The values in the table were obtained from HSE06@PBE calculations in GPAW and cover the minimum direct gap and ionisation energy of 13 films with (001) faces. The crystal structures had been relaxed beforehand with PBEsol.

```
crystal         crystal structure                   film  minimum direct gap (eV)  ionisation energy (eV)
MgTa2O6(001)             P4_2/mnm                 18.4 Å                    4.706                     8.8
SiO2(001)                    C2/c                 10.3 Å                    3.878                     8.0
TaInO4(001)                     –  8 Å, O at the surface                    4.313                     7.8
Na5Br2Cl3(001)               C2/m                 12.8 Å                    5.676                     7.5
LiBr(001)               rock salt                 10.8 Å                    6.111                     7.4
NaBr(001)               rock salt                  5.9 Å                    5.490                     7.4
K4NaCl5(001)                 I4/m                  9.2 Å                    6.238                     7.3
ZnO(001)                rock salt                 17.1 Å                    3.756                     6.5
TaAgS3(001)                  Pnma                 12.3 Å                    1.425                     6.3
ZrS2(001)                  P2_1/c                  9.3 Å                    2.230                     5.9
Ta3N5(001)                   Cmcm                  5.1 Å                    1.892                     5.8
Si(001)                   diamond       12.2 Å, H-capped                    1.731                     5.3
PbSe(001)               rock salt                 15.3 Å                    0.987                     4.6
```

Crystals with a higher ionisation energy mostly had a larger minimum direct gap as well. The tendency did not hold for SiO2(001) and K4NaCl5(001). Although the ionisation energy of SiO2(001) was higher (8.0 eV, compared with 7.3 eV), its minimum direct gap came out smaller (3.878 eV, compared with 6.238 eV). The tendency was also broken by MgTa2O6(001) and LiBr(001). At 8.8 eV, the ionisation energy of MgTa2O6(001) was higher than the 7.4 eV of LiBr(001), but the minimum direct gap of MgTa2O6(001), at 4.706 eV, was smaller than the 6.111 eV found for LiBr(001). A mean minimum direct gap of 5.801 eV was found for the 3 crystals that contain sodium, and one of 3.103 eV for all others. The minimum direct gap ranged from 0.987 eV for PbSe(001) to 6.238 eV for K4NaCl5(001), so these two crystals had the smallest and the largest minimum direct gap in the set.